The table listed the formation energy, volume per atom and density of 9 crystals that contain sulfur, calculated with PBE in CP2K. The mean atomic mass was not a calculated result. It followed directly from the chemical formula.

```
crystal	structure	formation energy (eV/atom)	volume per atom (Å³)	density (g/cm³)	mean atomic mass (u)
Hg3TeSeS	P3m1	-0.197	31.73	7.331	140.1
ZnPb2TeS2	I4mm	-0.313	29.17	6.371	111.9
Cd4Te2SeS	P2/m	-0.378	25.60	6.615	102.0
SrHfS3	P3m1	-1.644	23.82	5.051	72.5
GaGeBiS4	I-4m2	-0.215	22.60	5.033	68.5
Na2Pt4Se3S3	Cm	-0.603	22.58	7.104	96.6
ZrHfSiGeS8	I-4	-0.863	19.39	4.473	52.2
HfTiS4	P-4m2	-1.184	19.32	5.079	59.1
GaCuS2	P4/mmm	-0.319	16.19	5.062	49.3
```

Of the crystals listed, Hg3TeSeS had the highest density, 7.331 g/cm³, and ZrHfSiGeS8 had the lowest density, 4.473 g/cm³. The table showed a tendency for crystals of higher mean atomic mass to have a higher density.

The tendency did not hold for ZnPb2TeS2 and Na2Pt4Se3S3. With a higher mean atomic mass (111.9 u against 96.6 u), ZnPb2TeS2 nevertheless had the lower density of the two (6.371 g/cm³ against 7.104 g/cm³). The lower density of ZnPb2TeS2 compared with Na2Pt4Se3S3 came from the larger volume per atom of ZnPb2TeS2, 29.17 Å³ against 22.58 Å³. This outweighed its heavier atoms. The 3 crystals that contain selenium had a mean density of 7.017 g/cm³, the others a mean of 5.178 g/cm³.